# Computed net spin moment per atom and degree of spin polarisation near the Fermi level of crystals that contain boron

Let's start with the table. It holds the net spin moment per atom and degree of spin polarisation near the Fermi level of 17 crystals that contain boron, all computed with PBEsol in FLEUR.

| crystal | structure | net moment per atom (μB) | degree of spin polarisation (%) |
|---|---|---|---|
| Fe3B | Cmcm | 1.309 | 0.60 |
| FePdB2 | Amm2 | 0.327 | 10.04 |
| AlFe2B2 | Cmmm | 0.468 | 10.83 |
| Mn2AlB2 | Cmmm | 0.103 | 14.26 |
| CoNiB | Fmmm | 0.183 | 16.61 |
| MnB | Cmcm | 0.794 | 19.65 |
| Mn4AlGaB4 | Cmmm | 0.114 | 22.06 |
| FeCoB2 | Amm2 | 0.180 | 30.17 |
| MnB | Pnma | 0.877 | 32.31 |
| Mg2CrB6 | P6/mmm | 0.138 | 45.65 |
| CeB6 | Pm-3m | 0.082 | 58.41 |
| Fe2CoNiB4 | Pm | 0.143 | 59.47 |
| FeCoB2 | Pmc2_1 | 0.252 | 62.82 |
| Fe3PtB4 | Pm | 0.255 | 63.03 |
| FeCoB2 | Pmn2_1 | 0.267 | 67.77 |
| FeB | Pnma | 0.561 | 76.07 |
| EuB6 | Pm-3m | 0.968 | 94.06 |

Of all the crystals here, EuB6 has the highest degree of spin polarisation near the Fermi level, at 94.06 %, and Fe3B has the lowest, at 0.60 %. If you look for a relation between the net spin moment per atom and the degree of spin polarisation near the Fermi level here, you won't find a clear one. Averaged over the 3 crystals that contain aluminium, the degree of spin polarisation near the Fermi level is 15.72 %. Over the remaining crystals it is 45.48 %.